For 13 films that contain phosphorus, we calculated the mean nearest-neighbour distance and work function with PBEsol, using VASP 6.6.1. The results are collected in the table below.

```
crystal           crystal structure                     film  mean nearest-neighbour distance (Å)  work function (eV)
SrSnP(100)                   P4/nmm                   10.8 Å                               2.6306                 3.5
ZrTaNbP3(10-10)                   –  10 Å, Zr at the surface                               2.5265                 3.6
ZrRuP(10-10)                  P-62m                    5.6 Å                               2.4954                 3.7
TiMoP2(010)                    Imm2                    6.6 Å                               2.4346                 4.5
TaNbP4(010)                      Cm                    6.5 Å                               2.3765                 4.6
TaNbWP3(10-10)                    –   10 Å, W at the surface                               2.4573                 4.6
NbP(110)                     I4_1md                    4.7 Å                               2.4843                 4.7
AlIn2SbP2(11-20)              P-3m1                    3.8 Å                               2.4927                 4.7
WP2(100)                       C2/m                    3.7 Å                               2.4218                 4.7
MoP4(001)                      C2/c                    8.1 Å                               2.2184                 4.8
TaP4(001)                      C2/c                    5.5 Å                               2.2577                 4.9
CdSnP2(11-20)                   R3m                    6.2 Å                               2.4786                 5.1
NiSi2AsP2(010)                    –  11 Å, As at the surface                               2.2725                 5.2
```

At the top of the range in work function sits NiSi2AsP2(010) with 5.2 eV, and at the bottom SrSnP(100) with 3.5 eV. As a rule, the work function tends to be smaller where the mean nearest-neighbour distance is larger. An example that does not fit is AlIn2SbP2(11-20), whose mean nearest-neighbour distance (2.4927 Å) is larger than that of TiMoP2(010) (2.4346 Å), although its work function (4.7 eV) is larger than that of TiMoP2(010) (4.5 eV). ZrRuP(10-10) and AlIn2SbP2(11-20) have nearly the same mean nearest-neighbour distance (2.4954 Å and 2.4927 Å), but clearly different work function: 3.7 eV against 4.7 eV.